### Crystals with the Heusler structure: elastic constant C44, bulk modulus, entropy at 298 K and minimum optical phonon frequency

Here are 13 crystals with the Heusler structure, each with its elastic constant C44, bulk modulus, entropy at 298 K and minimum optical phonon frequency as calculated by PET-OMAD-S. The calculations were run in UPET.

| crystal | C44 (GPa) | bulk modulus (GPa) | entropy at 298 K (J/(K·mol of atoms)) | min. optical phonon at Γ (cm⁻¹) |
|---|---|---|---|---|
| Ni2AgSn | 80.2 | 150.7 | 36.9 | 151.9 |
| MgZnAg2 | 56.3 | 85.8 | 40.2 | 98.3 |
| LuPd2Sn | 47.1 | 120.4 | 46.6 | 74.9 |
| Al2CoCu | 113.8 | 153.5 | 27.2 | 147.0 |
| YAu2Sn | 36.2 | 95.9 | 51.1 | 75.2 |
| YPd2Sn | 32.7 | 115.5 | 45.6 | 69.6 |
| MgInNi2 | 83.3 | 114.4 | 32.9 | 132.8 |
| TaNbMo2 | 40.4 | 207.8 | 32.0 | 175.3 |
| NbWMo2 | 74.3 | 243.7 | 29.7 | 179.9 |
| MgNi2Sn | 83.1 | 120.4 | 33.6 | 120.1 |
| TiAlAu2 | 57.7 | 143.0 | 42.9 | 78.5 |
| MgScAg2 | 47.0 | 76.0 | 38.3 | 85.0 |
| ZrZnIr2 | 114.2 | 212.0 | 34.7 | 147.7 |

Crystals with a higher entropy at 298 K tend to have a lower minimum optical phonon frequency. The tendency does not hold everywhere. Compared with MgInNi2, Ni2AgSn has a higher entropy at 298 K (36.9 J/(K·mol of atoms) against 32.9 J/(K·mol of atoms)) but a higher minimum optical phonon frequency (151.9 cm⁻¹ against 132.8 cm⁻¹). The highest minimum optical phonon frequency belongs to NbWMo2 (179.9 cm⁻¹), while YPd2Sn has the lowest (69.6 cm⁻¹).